# Young's modulus, elastic constant C13, elastic constant C33 and Debye temperature of crystals of four elements

Here we compare 10 crystals of four elements. For each one the table gives the Young's modulus, elastic constant C13, elastic constant C33 and Debye temperature. The values come from MACE-MPA-0 calculations in MACE.

| crystal | structure | Young's modulus (GPa) | C13 (GPa) | C33 (GPa) | elastic Debye temperature (K) |
|---|---|---|---|---|---|
| HfTi2CN2 | P3m1 | 432 | 166 | 481 | 692.5 |
| BaTiAl2O6 | P4/mmm | 210 | 96 | 292 | 595.1 |
| Li2TaSbO6 | P4/m | 239 | 56 | 397 | 591.6 |
| ScZn2PN4 | I-4 | 177 | 119 | 226 | 557.4 |
| Zn2CdCu2O5 | R3m | 68 | 82 | 190 | 295.6 |
| GaTlCu2S4 | I-42m | 63 | 51 | 75 | 256.8 |
| AlGaAg2S4 | I-4 | 51 | 50 | 66 | 253.2 |
| GaCuTeSe | P4/mmm | 69 | 30 | 80 | 241.0 |
| Mg3HgTe2S2 | P3m1 | 39 | 27 | 58 | 201.7 |
| In2CuSbSe2 | I-4m2 | 47 | 39 | 55 | 195.1 |

HfTi2CN2 has the highest elastic constant C13 in the table, at 166 GPa. Mg3HgTe2S2 has the lowest, at 27 GPa. Crystals with a higher Debye temperature mostly have a higher elastic constant C13 as well. An exception is BaTiAl2O6 against ScZn2PN4. Its Debye temperature is higher (595.1 K against 557.4 K), yet its elastic constant C13 is lower (96 GPa against 119 GPa). The 3 crystals that contain sulfur have a mean elastic constant C13 of 43 GPa. The others have a mean of 84 GPa.